Scope: 16 crystals that contain titanium. Quantities: mean nearest-neighbour distance, minimum optical phonon frequency and formation energy. Method: SevenNet-l3i5, run in SevenNet 0.13.0. The mean atomic mass is given for reference. It comes from the formula, not from the calculations.

| crystal | mean atomic mass (u) | mean nearest-neighbour distance (Å) | min. optical phonon at Γ (cm⁻¹) | formation energy (eV/atom) |
|---|---|---|---|---|
| HfTiSi3Ge (C2) | 63.87 | 2.63 | 110.8 | −0.4952 |
| TiTaWC3 (Imm2) | 74.78 | 2.19 | 68.7 | −0.5275 |
| Zr4Ti4CdAg3 (I4mm) | 82.70 | 2.90 | 39.6 | −0.0990 |
| HfTiN2 (C2/m) | 63.59 | 2.18 | 121.8 | −1.6824 |
| ZrTiO2 (P-6) | 42.77 | 2.11 | 119.4 | −2.4925 |
| Ti3SiO4 (Imm2) | 29.46 | 2.10 | −258.3 | −2.1068 |
| TiTa2CrW2 (C2/m) | 138.24 | 2.71 | 92.2 | −0.1060 |
| TiIr3O8 (C2/m) | 62.71 | 1.98 | 110.7 | −1.3070 |
| Sr2TiBiSe6 (P4/mmm) | 90.59 | 2.76 | −145.3 | −0.9404 |
| Ti3InO6 (R3) | 35.44 | 2.00 | 79.4 | −2.5215 |
| Ti3SiCN3 (P4mm) | 28.21 | 1.98 | −308.9 | −1.1469 |
| TiNbN2 (P-6m2) | 42.20 | 2.18 | 156.6 | −1.3579 |
| ZrTiPb2O6 (Fm-3m) | 64.95 | 2.17 | −140.0 | −2.3375 |
| TiMo3 (Cmmm) | 83.93 | 2.72 | 84.3 | −0.0820 |
| Ti3In (P6_3/mmc) | 64.61 | 2.93 | 72.9 | −0.1747 |
| ZrTiPb2O6 (Pmm2) | 64.95 | 2.05 | −146.4 | −2.3545 |

No clear relation between the mean nearest-neighbour distance and the minimum optical phonon frequency is apparent in these data.

In the table below, negative phonon frequencies denote imaginary modes. An imaginary mode indicates that the structure is not stable in this form.